**Results for crystals that contain ruthenium: elastic constant C13 and density**

For 14 crystals that contain ruthenium, the elastic constant C13 and density were calculated with MACE-MPA-0 using MACE. The results are tabulated below.

| crystal | structure | C13 (GPa) | density (g/cm³) |
|---|---|---|---|
| NbCo2Ru | P4/mmm | 197 | 9.89 |
| NbRuMo | P3m1 | 185 | 10.04 |
| TaNb2Ru9 | P-3m1 | 166 | 11.72 |
| ZrRu2Mo | P4/mmm | 162 | 9.80 |
| CuRu5 | P-6m2 | 161 | 11.50 |
| GdRu3Si2 | P6/mmm | 158 | 8.69 |
| Ir2RuSi6 | P-3m1 | 156 | 7.75 |
| Co2PdRuSi8 | P4/mmm | 153 | 5.37 |
| AlRu | NiAs type | 152 | 7.62 |
| Co2RuSi6 | P-3m1 | 143 | 5.22 |
| Al5RuW2 | P4/mmm | 122 | 8.47 |
| Ti7Al4Ru3 | P4mm | 116 | 5.65 |
| Ba3ZrRu2O9 | P4/mmm | 114 | 6.65 |
| RuMo2Si6 | P-3m1 | 99 | 5.73 |

A higher density tended to go with a higher elastic constant C13. Against this, Al5RuW2 had a higher density than Co2PdRuSi8 (8.47 g/cm³ and 5.37 g/cm³), while its elastic constant C13 was lower (122 GPa and 153 GPa).